Table: lattice parameter a, Debye temperature and elastic constant C13 of crystals of space group P-62m that contain germanium

You'll find 9 crystals of space group P-62m that contain germanium listed below together with their lattice parameter a, Debye temperature and elastic constant C13, each calculated with MACE-MPA-0 using MACE.

```
crystal       a (Å)  elastic Debye temperature (K)  C13 (GPa)
Ti3Co3Si2Ge  6.0859                          491.6        158
Fe6Ge2C      6.3831                          432.0        126
TiNbGe       6.9165                          476.9        135
Pd6Si2Ge     6.5642                          289.4        152
ZrTiGe       7.0741                          439.3        100
Ru6Si2Ge     6.0870                          415.4        199
CoMoGe       6.0037                          385.9        188
Ti3Ni3Si2Ge  6.1231                          476.7        132
Ti3Co3SiGe2  6.2062                          454.9        163
```

Of all the crystals here, Ru6Si2Ge has the highest elastic constant C13 (199 GPa) and ZrTiGe the lowest (100 GPa). In most cases a larger lattice parameter a goes with a lower elastic constant C13, although there are exceptions. TiNbGe goes against this: its lattice parameter a is larger than that of Fe6Ge2C (6.9165 Å against 6.3831 Å), yet its elastic constant C13 is higher (135 GPa against 126 GPa). Split the table into the 3 crystals that contain cobalt and the rest, and the mean elastic constant C13 is 170 GPa in the first group and 141 GPa in the second.